**Table of minimum direct gap, ionisation energy and electron affinity, films with (100) faces**

The table below lists minimum direct gap, ionisation energy and electron affinity for 10 films with (100) faces. All values were calculated with rSCAN in GPAW 26.7.0. Before these calculations, the structures were relaxed with PBE.

| crystal | crystal structure | film | minimum direct gap (eV) | ionisation energy (eV) | electron affinity (eV) |
|---|---|---|---|---|---|
| GeO2(100) | Pbcn | 8.8 Å | 2.206 | 8.8 | 6.77 |
| Ga2O3(100) | C2/m | 6.1 Å | 2.606 | 7.5 | 4.93 |
| AlGa2As3(100) | Imm2 | 6.1 Å | 1.071 | 5.5 | 4.86 |
| Te5Se(100) | P2 | 17.4 Å | 0.726 | 5.2 | 4.75 |
| LiAgF2(100) | Pmn2_1 | 7.8 Å | 2.099 | 6.3 | 4.63 |
| Al2GaAs2P(100) | I-4m2 | 8.0 Å | 1.940 | 5.6 | 4.20 |
| GaIn2As2P(100) | I-4m2 | 8.4 Å | 1.183 | 5.3 | 4.09 |
| AlGa2P3(100) | Cmc2_1 | 17.5 Å | 1.979 | 5.8 | 3.87 |
| Si4Ge(100) | C2/m | 11.3 Å, H-capped | 1.410 | 5.0 | 3.63 |
| BaHCl(100) | P4/nmm | 4.4 Å | 4.438 | 5.9 | 1.53 |

The minimum direct gap ranges from 0.726 eV for Te5Se(100) to 4.438 eV for BaHCl(100). The trend is positive. Crystals whose ionisation energy is higher usually show a larger minimum direct gap. GeO2(100) and BaHCl(100) go against this. GeO2(100) has the higher ionisation energy (8.8 eV against 5.9 eV), yet its minimum direct gap is smaller: 2.206 eV against 4.438 eV. AlGa2As3(100) and Si4Ge(100) are another exception. AlGa2As3(100) has the higher ionisation energy (5.5 eV against 5.0 eV), but its minimum direct gap is smaller (1.071 eV against 1.410 eV).